## Crystals that contain aluminium, computed longitudinal speed of sound, minimum optical phonon frequency and transverse speed of sound

The table lists longitudinal speed of sound, minimum optical phonon frequency and transverse speed of sound for 11 crystals that contain aluminium. All values were calculated with r2SCAN in the unnamed plane-wave code.

| crystal | longitudinal speed of sound (km/s) | min. optical phonon at Γ (cm⁻¹) | transverse speed of sound (km/s) |
|---|---|---|---|
| AlInO3 (R-3c) | 7.003 | -145.1 | 3.5 |
| AlAgS2 (P3m1) | 5.383 | 34.4 | 2.8 |
| Al6CuW (P4/mmm) | 5.382 | 52.4 | 2.3 |
| Al5AgWMo (P4/mmm) | 6.397 | 66.5 | 3.8 |
| Al5CuWMo (P4/mmm) | 6.793 | 100.2 | 4.1 |
| NbAl2Ir (P4/mmm) | 5.661 | 105.8 | 2.9 |
| LaScAl2O6 (P-3m1) | 7.686 | 109.8 | 3.9 |
| Al3PN2 (P3m1) | 9.010 | 128.6 | 5.0 |
| AlGaInN3 (Cm) | 7.313 | 139.8 | 4.1 |
| Al3GaO6 (R-3) | 9.220 | 178.6 | 5.4 |
| LiAl2Co (Heusler) | 7.417 | 231.6 | 4.4 |

The minimum optical phonon frequency is highest for LiAl2Co (231.6 cm⁻¹) and lowest for AlInO3 (-145.1 cm⁻¹). A higher transverse speed of sound mostly goes with a higher minimum optical phonon frequency. AlInO3 and Al6CuW break the trend. The transverse speed of sound is higher for AlInO3 (3.5 km/s) than for Al6CuW (2.3 km/s). The minimum optical phonon frequency is lower for AlInO3 (-145.1 cm⁻¹) than for Al6CuW (52.4 cm⁻¹). Al5AgWMo and NbAl2Ir form a further exception. Al5AgWMo has the higher transverse speed of sound (3.8 km/s, with 2.9 km/s for NbAl2Ir). Its minimum optical phonon frequency is nevertheless lower (66.5 cm⁻¹, with 105.8 cm⁻¹ for NbAl2Ir).

In the table below, negative frequencies stand for imaginary ones. Any imaginary frequency shows that the structure is unstable in this form.